A look at minimum optical phonon frequency and volume per atom across crystals that contain oxygen

Below you'll find the minimum optical phonon frequency and volume per atom of 10 crystals that contain oxygen. Everything was calculated in Quantum ESPRESSO at the PBEsol level.

```
crystal          structure  min. optical phonon at Γ (cm⁻¹)  volume per atom (Å³)
AgNbO3    cubic perovskite                             −179                  12.3
Ag2WO4              spinel                               46                  14.2
HfTiO4               F-43m                               46                  27.0
Sc2CdO4                R3m                               60                  13.1
KLaTiO4             P4/nmm                               61                  14.0
AlInCdO4               R3m                               68                  12.2
CaTeO4              I4_1/a                               90                  13.0
KNO2                    Cm                               94                  18.3
HfSnO3                 R3m                              122                  14.2
NbVCO                  R3m                              211                  10.2
```

Of all the crystals listed, NbVCO comes out with the highest minimum optical phonon frequency, 211 cm⁻¹, while AgNbO3 has the lowest, −179 cm⁻¹. Between minimum optical phonon frequency and volume per atom there's no clear relation in this table.

So the negative numbers in the table aren't real negative frequencies. They mark imaginary ones, which means this form of the structure isn't stable.